**Results for films with (10-11) faces: work function and density of states near the Fermi level**

We calculated work function and density of states near the Fermi level for 7 films with (10-11) faces with r2SCAN in the unnamed plane-wave code, and the results are collected in the table below. We did not relax the structures in this step. That had already been done with PBEsol.

```json
[
  {"crystal": "TiO(10-11)", "crystal structure": "P-62m", "film": "4.7 Å", "work function (eV)": 3.330, "DOS within 0.2 eV of the Fermi level (states/eV per atom)": 0.60},
  {"crystal": "Ti9S2O7(10-11)", "crystal structure": "–", "film": "7 Å, S at the surface", "work function (eV)": 4.322, "DOS within 0.2 eV of the Fermi level (states/eV per atom)": 0.61},
  {"crystal": "Sn4As3(10-11)", "crystal structure": "R-3m", "film": "7.0 Å", "work function (eV)": 4.448, "DOS within 0.2 eV of the Fermi level (states/eV per atom)": 0.28},
  {"crystal": "Ti9Se2O7(10-11)", "crystal structure": "–", "film": "7 Å, Se at the surface", "work function (eV)": 4.464, "DOS within 0.2 eV of the Fermi level (states/eV per atom)": 0.65},
  {"crystal": "NbCo6Ge6(10-11)", "crystal structure": "P6/mmm", "film": "7.5 Å", "work function (eV)": 4.908, "DOS within 0.2 eV of the Fermi level (states/eV per atom)": 0.68},
  {"crystal": "ZrCo6Si6(10-11)", "crystal structure": "P6/mmm", "film": "3.7 Å", "work function (eV)": 4.953, "DOS within 0.2 eV of the Fermi level (states/eV per atom)": 0.93},
  {"crystal": "Pt4Os(10-11)", "crystal structure": "R-3m", "film": "4.8 Å", "work function (eV)": 5.603, "DOS within 0.2 eV of the Fermi level (states/eV per atom)": 1.20}
]
```

- The highest density of states near the Fermi level in the table belongs to Pt4Os(10-11), at 1.20 states/eV per atom, and the lowest to Sn4As3(10-11), at 0.28 states/eV per atom.
- In most cases a larger work function goes along with a higher density of states near the Fermi level.
- Sn4As3(10-11) and TiO(10-11) are a case where it does not hold. Sn4As3(10-11) has 4.448 eV for work function and TiO(10-11) has 3.330 eV, yet the density of states near the Fermi level of Sn4As3(10-11) is lower, at 0.28 states/eV per atom against 0.60 states/eV per atom.
- Look at Sn4As3(10-11) and Ti9Se2O7(10-11): with work function at 4.448 eV and 4.464 eV they are close, yet the density of states near the Fermi level is 0.28 states/eV per atom for one and 0.65 states/eV per atom for the other.